Table of density and density of states near the Fermi level for crystals that contain nitrogen

For 21 crystals that contain nitrogen, the density and density of states near the Fermi level were calculated with r2SCAN in VASP and are given below.

```
crystal     structure  density (g/cm³)  DOS within 0.2 eV of the Fermi level (states/eV per atom)
Ta2Nb2CrN5      P-6m2             10.7                                                      0.246
HfWMo2N4         P2/m             12.2                                                      0.424
Ta2VCN2            Pm             11.5                                                      0.266
TiNb4CN4         C2/m              7.6                                                      0.392
RhRu3N          Pm-3m             11.1                                                      0.995
Ru2N           rutile             10.4                                                      0.847
AlIn2SbN2        P3m1              5.9                                                      0.189
TiMoCN         P4/mmm              7.0                                                      0.516
ZrTaN2          P-3m1             10.7                                                      0.387
Ta2WN3          P-6m2             15.3                                                      0.356
TiW2N3          P-6m2             12.6                                                      0.358
NbAlN2           P3m1              5.1                                                      0.442
Al2Ga2AsN3         Cm              4.8                                                      0.064
Ti4VN5           R-3m              5.6                                                      0.453
AgSnN          P6_3mc              8.1                                                      0.030
VRuCN            P3m1              7.9                                                      0.494
ZrHf4N5        I4/mmm             12.5                                                      0.297
Mn3PdN          Pm-3m              7.4                                                      0.629
Al2Ga2SbN3         Pm              5.0                                                      0.088
ZrNbN2         P4/mmm              7.7                                                      0.448
Hf2Si3N5       I4/mmm              8.3                                                      0.179
```

The density of states near the Fermi level does not follow the density in any clear way.